Listed are 8 crystals of space group P1 that contain nitrogen with their bulk modulus, lattice parameter c and shear modulus, all computed at the SevenNet-l3i5+D3(BJ) level in SevenNet.

| crystal | bulk modulus (GPa) | c (Å) | shear modulus (GPa) |
|---|---|---|---|
| Si11GeN16 | 218.6 | 7.792 | 124.02 |
| Ta6NbSbN8O8 | 204.9 | 7.783 | 62.03 |
| ZrSi4GeN8 | 185.0 | 5.828 | 81.01 |
| Mg4Si3GeN8 | 171.7 | 6.496 | 96.90 |
| Mg4SiGe3N8 | 159.1 | 6.581 | 85.88 |
| HfTiSi2N4O2 | 101.2 | 5.517 | 58.67 |
| ZrHfSi2N4O2 | 100.0 | 5.595 | 54.15 |
| HfSi2PbN4O2 | 92.2 | 5.582 | 47.30 |

Of these crystals, Si11GeN16 has the largest lattice parameter c, at 7.792 Å, and HfTiSi2N4O2 the smallest lattice parameter c, at 5.517 Å. As a rule, the bulk modulus is higher where the lattice parameter c is larger.

The tendency fails for Mg4SiGe3N8 compared with ZrSi4GeN8: lattice parameter c 6.581 Å against 5.828 Å, yet bulk modulus 159.1 GPa against 185.0 GPa, so its bulk modulus is lower despite its larger lattice parameter c. The 3 crystals that contain hafnium have a mean lattice parameter c of 5.565 Å, the others one of 6.896 Å.